Work function and density of states near the Fermi level in films that contain molybdenum

I calculated the work function and density of states near the Fermi level of 7 films that contain molybdenum with PW91 in SIESTA, and the table below lists the results. The geometries come from an earlier relaxation with PBE.

```
crystal,crystal structure,film,work function (eV),DOS within 0.2 eV of the Fermi level (states/eV per atom)
WMoN2(11-20),P6_3/mmc,5.7 Å,4.18,0.58
WMoSi3Ge(110),P4mm,9.2 Å,4.19,0.51
RuMoN2(11-20),P6_3/mmc,4.3 Å,4.22,0.80
FeMo2(001),Fmmm,6.4 Å,4.64,1.01
TaMo4(010),Fmmm,9.1 Å,4.26,0.87
W6Mo(11-20),R-3,6.0 Å,4.08,1.02
TiMoSi4(110),F222,8.2 Å,4.11,0.52
```

In this set the work function does not follow the density of states near the Fermi level in any clear way. Averaged over the 3 crystals that contain tungsten, the work function is 4.15 eV. For the rest it is 4.31 eV. In this set the work function is smallest for W6Mo(11-20) (4.08 eV) and largest for FeMo2(001) (4.64 eV).